### Calculated density of states near the Fermi level, work function and surface energy of films that contain tungsten

The table lists the density of states near the Fermi level, work function and surface energy of 14 films that contain tungsten, calculated with PBE in GPAW 26.7.0.

```
crystal          crystal structure    film  DOS within 0.2 eV of the Fermi level (states/eV per atom)  work function (eV)  surface energy (J/m²)
WN(11-20)                  WC type   4.3 Å                                                      0.674               4.400                    1.9
NbW(010)                      Cmmm  11.4 Å                                                      0.857               4.585                    2.7
WMoC(11-20)                    R3m   6.0 Å                                                      0.837               4.053                    3.2
WGe2(101)                   I4/mmm   9.3 Å                                                      0.419               4.710                    1.4
Nb2WMo(010)                   Cmm2   4.6 Å                                                      1.257               4.448                    2.6
TaW2(10-10)              CdI2 type   7.9 Å                                                      0.993               4.262                    3.4
TaWN2(11-20)                 P-6m2   8.7 Å                                                      0.351               4.446                    2.1
W2MoSi3Ge3(010)                 Cm   4.6 Å                                                      0.611               4.507                    1.8
WSiC2(11-20)                  P3m1   9.3 Å                                                      0.350               4.530                    2.0
HfCo2WSi2(010)              Pmc2_1   7.1 Å                                                      0.946               3.892                    2.7
WSiGe(110)                    I4mm   6.9 Å                                                      0.659               4.362                    1.9
WP(001)                       Pnma  12.5 Å                                                      0.536               4.820                    2.1
VWCN(11-20)                    R3m   7.6 Å                                                      0.617               4.193                    2.2
VWSi2Ge2(010)                 Cmmm  12.0 Å                                                      0.531               4.447                    1.7
```

As a rule, where the surface energy is higher, the density of states near the Fermi level is higher too. Against this tendency, TaWN2(11-20) has a higher surface energy than W2MoSi3Ge3(010) (2.1 J/m² against 1.8 J/m²) and yet a lower density of states near the Fermi level (0.351 states/eV per atom against 0.611 states/eV per atom). WMoC(11-20) is a further exception: its surface energy is higher than that of Nb2WMo(010) (3.2 J/m² against 2.6 J/m²), yet its density of states near the Fermi level is lower (0.837 states/eV per atom against 1.257 states/eV per atom). The density of states near the Fermi level is highest for Nb2WMo(010) and lowest for WSiC2(11-20), at 1.257 states/eV per atom and 0.350 states/eV per atom. Averaged over the 3 crystals that contain molybdenum, the density of states near the Fermi level is 0.902 states/eV per atom, against 0.630 states/eV per atom for the others.